Here we look at 9 crystals of space group I4/mmm. Their elastic constant C11 and formation energy, given in the table, come from calculations with r2SCAN carried out in the unnamed plane-wave code.

| crystal | C11 (GPa) | formation energy (eV/atom) |
|---|---|---|
| TiW2 | 341.93 | -0.034 |
| Pd3Mo | 311.19 | -0.036 |
| V7Co | 283.24 | -0.074 |
| ThRu2Ge2 | 254.05 | -0.747 |
| AlCu5Au2 | 245.86 | -0.109 |
| AlCd2Cu5 | 199.85 | -0.053 |
| Sc2Ga4FeGe2 | 171.59 | -0.442 |
| La3Te2S | 98.95 | -1.988 |
| LaScPb | 89.28 | -0.661 |

Of all the crystals in the table, TiW2 has the highest elastic constant C11, 341.93 GPa, and LaScPb the lowest, 89.28 GPa. There is a general tendency for the elastic constant C11 to be higher in crystals whose formation energy is higher, even if not every pair follows it. AlCd2Cu5 and ThRu2Ge2 go against this tendency. AlCd2Cu5 has the higher formation energy (-0.053 eV/atom against -0.747 eV/atom), yet its elastic constant C11 is lower: 199.85 GPa against 254.05 GPa.